### Table of films with (110) faces that contain oxygen with band gap and electron affinity

The table holds 7 films with (110) faces that contain oxygen. It lists their band gap and electron affinity. VASP 6.6.1 was used to compute these with LDA.

```
crystal         crystal structure                     film  band gap (eV)  electron affinity (eV)
TiO2(110)                P4_2/mnm                    9.7 Å           1.41                    6.33
Si6AsN5O3(110)                  –  14 Å, As at the surface           0.86                    4.82
HfO2(110)                  rutile                   10.1 Å           2.68                    4.57
Ta2O5(110)                   Cmmm                   11.0 Å           2.36                    4.45
SiO2(110)                  rutile                   14.7 Å           3.84                    4.33
ZrO2(110)                I4_1/amd                    5.6 Å           3.96                    2.97
CaO(110)                rock salt                   13.3 Å           2.38                    1.56
```

The electron affinity ranges from 1.56 eV to 6.33 eV. The low end is CaO(110). The high end is TiO2(110). The band gap mostly falls as the electron affinity grows. A few crystals may break this pattern. Compare SiO2(110) with CaO(110). The electron affinity is larger for SiO2(110), at 4.33 eV against 1.56 eV. The band gap of SiO2(110), 3.84 eV, is nevertheless larger than that of CaO(110), 2.38 eV.